The following table gives calculated values for the band gap, volume per atom and effective electron mass of 12 crystals that contain oxygen. All values come from LDA+U calculations performed in SIESTA.

```
crystal       structure  band gap (eV)  volume per atom (Å³)  electron mass (mₑ)
SiGeSn2O8          Cmm2           1.19                 10.26                0.22
Sr2ZrSnO6          I4/m           3.99                 13.24                0.49
TiSi2SnO8          Pmmm           1.49                  9.58                0.89
Rb2NaTi2AgO6         C2           2.60                 14.47                0.86
ZrTiSnPbO6          R3m           2.23                 13.09                1.10
HfGeO4             Cmmm           1.41                 10.81                0.33
TiSnPb2O6         Fm-3m           2.56                 12.65                0.28
HfZnO3              R-3           4.29                 11.03                0.40
TiSiO4             Cmmm           1.28                  9.02                0.87
HfTiSn2O8           P-1           2.25                 11.70                0.66
ZrTiSn2O6          P4mm           1.50                 13.08                0.30
CaZrPb2O6          P4mm           1.01                 14.52                0.31
```

No clear relation between the effective electron mass and the band gap appears in this table. A similar effective electron mass does not imply a similar band gap: Rb2NaTi2AgO6 and TiSiO4 have effective electron masses of 0.86 mₑ and 0.87 mₑ but band gaps of 2.60 eV and 1.28 eV.